We calculated the maximum atomic spin moment and gap between filled and empty levels for 8 point defects in crystals that contain germanium with mBJ in VASP, and the results are listed below. Before these calculations, the crystal structures had been relaxed with a different method, PBEsol.

```
crystal	crystal structure	defect	max. spin moment of an atom (μB)	gap between filled and empty levels (eV)
ZnGeN2	R3m	N interstitial, cell of 29 atoms	0.23	0.0
Zn2SiGeN4	Pc	Si vacancy, cell of 31 atoms	0.60	1.7
Li2ZnGeO4	Pc	12.5% N	0.59	3.5
Si3GeO8	Cmmm	N-doped, cell of 24 atoms	0.65	3.7
GeO2	P4_12_12	Al-doped, cell of 24 atoms	0.26	0.4
Ge2SiN4	Cc	In-doped, cell of 28 atoms	0.49	0.3
KAlGeO4	P31c	Bi-doped, cell of 42 atoms	0.28	2.0
Mg2GeSnO6	R3	Bi-doped, cell of 40 atoms	0.19	0.9
```

There is a tendency here: a larger maximum atomic spin moment usually goes along with a larger gap between filled and empty levels. Here is one case that does not fit: the maximum atomic spin moment is 0.49 μB for In-doped Ge2SiN4 and 0.19 μB for Bi-doped Mg2GeSnO6, while the gap between filled and empty levels is 0.3 eV for In-doped Ge2SiN4 and 0.9 eV for Bi-doped Mg2GeSnO6, so In-doped Ge2SiN4 has the smaller gap between filled and empty levels of the two.

Averaged over the 3 crystals that contain silicon, the maximum atomic spin moment is 0.58 μB. Over all the others, it is 0.31 μB. The maximum atomic spin moment is almost equal for the Si vacancy in Zn2SiGeN4 (0.60 μB) and Li2ZnGeO4 with 12.5% N (0.59 μB). Their gap between filled and empty levels, however, differs clearly, with 1.7 eV for the Si vacancy in Zn2SiGeN4 and 3.5 eV for Li2ZnGeO4 with 12.5% N. The maximum atomic spin moment runs from 0.19 μB for Bi-doped Mg2GeSnO6 up to 0.65 μB for N-doped Si3GeO8.